Table of distance to the site's neighbours and change in volume per atom for point defects in crystals that contain platinum

Using VASP with BEEF-vdW, the distance to the site's neighbours and change in volume per atom were computed for 11 point defects in crystals that contain platinum. The table below summarises the results.

| crystal | crystal structure | defect | mean distance to neighbours (Å) | change in volume (%) |
|---|---|---|---|---|
| PtSi | Pnma | 25% Cu | 2.6509 | −2.5 |
| CoPtO2 | R-3m | 14.3% Ag | 2.1371 | 1.0 |
| AlPt2 | Pnma | 6.25% Pd | 2.8329 | −0.1 |
| AuPt | R-3m | Ni-doped, cell of 32 atoms | 2.8536 | −0.7 |
| CuPt7 | Fm-3m | Au-doped, cell of 32 atoms | 2.8238 | 0.6 |
| Pt3Sn4 | R-3m | 25% Pb | 3.0115 | 3.5 |
| Al3Pt2 | P-3m1 | Pb-doped, cell of 45 atoms | 2.9758 | 1.8 |
| Al2Pt | antifluorite | Hg-doped, cell of 24 atoms | 2.7339 | 2.3 |
| PtSn2 | fluorite | Au-doped, cell of 24 atoms | 2.9318 | 1.7 |
| Pt2Sn3 | P6_3/mmc | 4.17% Ga | 3.0500 | −0.9 |
| PtN2 | Pa-3 | Ir-doped, cell of 24 atoms | 2.0928 | 0.4 |

- No clear relation between the distance to the site's neighbours and the change in volume per atom was apparent in this table.
- Splitting the table gave a mean distance to the site's neighbours of 2.9978 Å for the 3 crystals that contain tin and of 2.6376 Å for the others.
- Of the crystals in the table, Pt2Sn3 with 4.17% Ga had the largest distance to the site's neighbours, at 3.0500 Å, and Ir-doped PtN2 the smallest, at 2.0928 Å.